For this part of the report, 13 crystals of space group P3m1 were calculated with LDA (VWN) in FLEUR, and their Fermi velocity and density of states near the Fermi level are given in the table. The crystal structures used here had been relaxed beforehand with PBE. The column with the mean atomic mass was added from the formulas and was not an output of the calculations.

| crystal | mean Fermi velocity (×10⁵ m/s) | mean atomic mass (u) | DOS within 0.2 eV of the Fermi level (states/eV per atom) |
|---|---|---|---|
| NbAlC2 | 4.1 | 35.98 | 0.2 |
| YAgTeO | 2.9 | 85.09 | 0.3 |
| TaNbC | 3.4 | 95.29 | 0.3 |
| YAuTeO | 2.9 | 107.37 | 0.3 |
| GaBSbAs | 8.3 | 69.30 | 0.4 |
| TaNbN | 6.1 | 95.95 | 0.4 |
| TaNbSi | 5.1 | 100.65 | 0.5 |
| CrWN2 | 2.6 | 65.96 | 0.5 |
| TaNbGe | 4.2 | 115.50 | 0.5 |
| HgSbSe2 | 2.6 | 120.07 | 0.6 |
| Al2NiRh | 3.8 | 53.89 | 0.6 |
| WMoN2 | 3.5 | 76.95 | 0.7 |
| NiRhRu2 | 3.3 | 90.94 | 1.2 |

Within this set of crystals, density of states near the Fermi level and Fermi velocity showed no clear connection. For TaNbC 3.4 ×10⁵ m/s, TaNbSi 5.1 ×10⁵ m/s, TaNbGe 4.2 ×10⁵ m/s, where one element was exchanged for the one below it in its group, the Fermi velocity showed no steady trend.